# Crystals that contain magnesium: mean nearest-neighbour distance and density

The following 11 crystals that contain magnesium are listed with their mean nearest-neighbour distance and density, as calculated in UPET with PET-OMat-S. Mean atomic masses are taken from the formulas, not from the calculations. Calculations of this kind do not determine which crystals can be made. Some of those listed exist only on paper.

```
crystal        structure  mean nearest-neighbour distance (Å)  density (g/cm³)  mean atomic mass (u)
Mg2C        antifluorite                                 2.37            2.470                  20.2
Mg2Zn3CdO6          Pmmm                                 2.15            5.863                  37.8
MgSnO3               R32                                 2.07            5.421                  38.2
MgZnS2                Cm                                 2.39            2.949                  38.5
MgMn           CsCl type                                 2.80            3.876                  39.6
Mg6TeSeS4             P3                                 2.50            2.627                  40.1
BaSrMgWO6          F-43m                                 2.15            6.539                  52.9
Mg4ZnTe3S2           R3m                                 2.59            3.527                  61.0
Mg3Zn5Se7S            Pm                                 2.47            4.192                  61.5
MgNi2Te3          P6_322                                 2.73            6.879                  87.4
MgZrTlAg           F-43m                                 3.02            8.386                 106.9
```

Of the crystals listed, MgZrTlAg has the largest mean nearest-neighbour distance and MgSnO3 the smallest. In most cases, the higher the mean atomic mass, the larger the mean nearest-neighbour distance. Compare Mg3Zn5Se7S and MgMn: mean atomic mass 61.5 u against 39.6 u, mean nearest-neighbour distance 2.47 Å against 2.80 Å. Here the higher mean atomic mass comes with a mean nearest-neighbour distance that is smaller.